The table lists effective electron mass and minimum direct gap for 7 sheets that contain tellurium. All values were calculated with PBEsol in FLEUR. The structures used here had earlier been relaxed with r2SCAN.

<table>
<tr><th>crystal</th><th>electron mass (mₑ)</th><th>minimum direct gap (eV)</th></tr>
<tr><td>BaIn2Te4</td><td>0.31</td><td>0.77</td></tr>
<tr><td>Ga2TeSe</td><td>0.15</td><td>1.24</td></tr>
<tr><td>In2TeSe</td><td>0.17</td><td>1.12</td></tr>
<tr><td>BaBi2Te4</td><td>0.11</td><td>1.20</td></tr>
<tr><td>BaSb2Te4</td><td>0.11</td><td>1.17</td></tr>
<tr><td>Al2TeSe</td><td>0.40</td><td>1.87</td></tr>
<tr><td>GaInTe2</td><td>0.12</td><td>1.31</td></tr>
</table>

Of all entries, Al2TeSe has the largest minimum direct gap (1.87 eV) and BaIn2Te4 the smallest (0.77 eV). No clear trend links effective electron mass to minimum direct gap in this set. For the 3 entries that contain barium, the mean minimum direct gap comes to 1.05 eV, while the rest come to 1.39 eV.